**Table of lattice parameter a, basal-plane lattice thermal conductivity at 300 K and band gap for a set of crystals of space group I-42d**

For 8 crystals of space group I-42d, the lattice parameter a, basal-plane lattice thermal conductivity at 300 K and band gap have been calculated with r2SCAN, using the unnamed plane-wave code. The results are collected in the table below.

| crystal | a (Å) | basal-plane lattice thermal conductivity at 300 K (W/(m K)) | band gap (eV) |
|---|---|---|---|
| In2BiAs | 6.4434 | 5.3 | 0.0 |
| CdPbP2 | 6.0148 | 15.9 | 0.0 |
| BeGeAs2 | 5.4004 | 44.4 | 0.9 |
| MgHgSe2 | 6.0420 | 0.9 | 1.2 |
| MgHgTe2 | 6.5020 | 1.0 | 1.2 |
| Zn2TeSe | 5.8899 | 11.1 | 1.7 |
| GaAlP2 | 5.4656 | 44.7 | 1.9 |
| ZnBeS2 | 5.1519 | 20.0 | 3.6 |

Where the lattice parameter a is larger, the basal-plane lattice thermal conductivity at 300 K is usually lower. This does not hold for GaAlP2 and ZnBeS2. The lattice parameter a is 5.4656 Å for GaAlP2 and 5.1519 Å for ZnBeS2, while the basal-plane lattice thermal conductivity at 300 K is 44.7 W/(m K) and 20.0 W/(m K), so the basal-plane lattice thermal conductivity at 300 K of GaAlP2 is higher.